This section reports the distance to the site's neighbours and change in volume per atom of 7 point defects in crystals that contain arsenic. The values were calculated with CP2K, using revPBE+D3(BJ).

| crystal | crystal structure | defect | mean distance to neighbours (Å) | change in volume (%) |
|---|---|---|---|---|
| B2SbAs | R3m | Sn-doped, cell of 28 atoms | 2.2189 | −0.057 |
| Al4As3P | P-43m | Zn-doped, cell of 32 atoms | 2.4109 | −0.105 |
| Al4Sb3As | P-43m | Si-doped, cell of 32 atoms | 2.5766 | −0.052 |
| Al5GaAs6 | Pmm2 | Sn-doped, cell of 24 atoms | 2.6001 | 2.359 |
| In4As3P | Amm2 | 25% Pb | 2.7344 | 5.147 |
| In6As5P | Pm | Sb-doped, cell of 24 atoms | 2.7653 | 1.798 |
| LaAs | rock salt | 12.5% Ca | 3.0334 | −0.767 |

Of the crystals listed, LaAs with 12.5% Ca has the largest distance to the site's neighbours, 3.0334 Å, and Sn-doped B2SbAs has the smallest distance to the site's neighbours, 2.2189 Å. For the crystals listed here, the distance to the site's neighbours and the change in volume per atom appear to be unrelated.